For 9 crystals of space group Pmm2, we calculated the volume per atom, Fermi velocity and density of states near the Fermi level with LDA, using SIESTA. The results are given below. The mean atomic mass is not a calculated result but follows directly from the chemical formula.

```
crystal   volume per atom (Å³)  mean atomic mass (u)  mean Fermi velocity (×10⁵ m/s)  DOS within 0.2 eV of the Fermi level (states/eV per atom)
AlBSbN                   14.10                  43.4                             7.2                                                      0.246
IrRu3                    13.30                 123.9                             6.1                                                      0.772
WMoN2                     9.89                  77.0                             5.7                                                      0.501
AgPtMo2                  14.98                 123.7                             3.8                                                      0.591
NbMoC2                   10.62                  53.2                             3.7                                                      0.617
TiAlCoCu                 12.37                  49.3                             3.3                                                      0.714
ZrHf3                    21.00                 156.7                             3.2                                                      0.830
Mg2ScTa                  19.38                  68.6                             3.1                                                      0.891
ZrWC2                    11.48                  74.8                             3.0                                                      0.740
```

The Fermi velocity spans from 3.0 ×10⁵ m/s for ZrWC2 to 7.2 ×10⁵ m/s for AlBSbN. A higher density of states near the Fermi level is, in most cases, accompanied by a lower Fermi velocity. IrRu3 departs from this trend. Its density of states near the Fermi level is higher than that of NbMoC2 (0.772 states/eV per atom against 0.617 states/eV per atom), yet its Fermi velocity is higher (6.1 ×10⁵ m/s against 3.7 ×10⁵ m/s). Volumes from LDA are usually slightly smaller than measured ones, so the densities are slightly too high.